# Computed minimum direct gaps of crystals of space group P6_3/mmc

For 15 crystals of space group P6_3/mmc I calculated the minimum direct gaps with HSE06, running the calculations in VASP. The results are in the table that follows. For the structures themselves I relied on a prior relaxation with r2SCAN. Unlike the other columns, the mean atomic mass follows from the formula alone.

| crystal | mean atomic mass (u) | minimum direct gap (eV) |
|---|---|---|
| C | 12 | 6.4 |
| CaCN2 | 20 | 4.8 |
| ScAl3C3 | 23 | 2.3 |
| MgS2 | 29 | 2.2 |
| AlCuO2 | 31 | 4.0 |
| ScZn4AlO7 | 34 | 3.7 |
| SrAl2P2 | 41 | 2.0 |
| GaCuO2 | 41 | 3.8 |
| ScAlCd4O7 | 49 | 1.9 |
| CaHfO3 | 53 | 5.2 |
| SrAl2As2 | 58 | 1.4 |
| K3Sb | 60 | 1.0 |
| MgSe2 | 61 | 0.9 |
| BaPdS3 | 68 | 1.2 |
| AlAgSe2 | 73 | 2.0 |

As a tendency, the minimum direct gap falls as the mean atomic mass rises in this table. Compare CaHfO3 with MgS2. Although CaHfO3 has the higher mean atomic mass, 53 u against 29 u, its minimum direct gap of 5.2 eV is larger than that of MgS2, 2.2 eV. Of the crystals in the table, 3 contain carbon. Their mean minimum direct gap is 4.5 eV, while the others average 2.4 eV.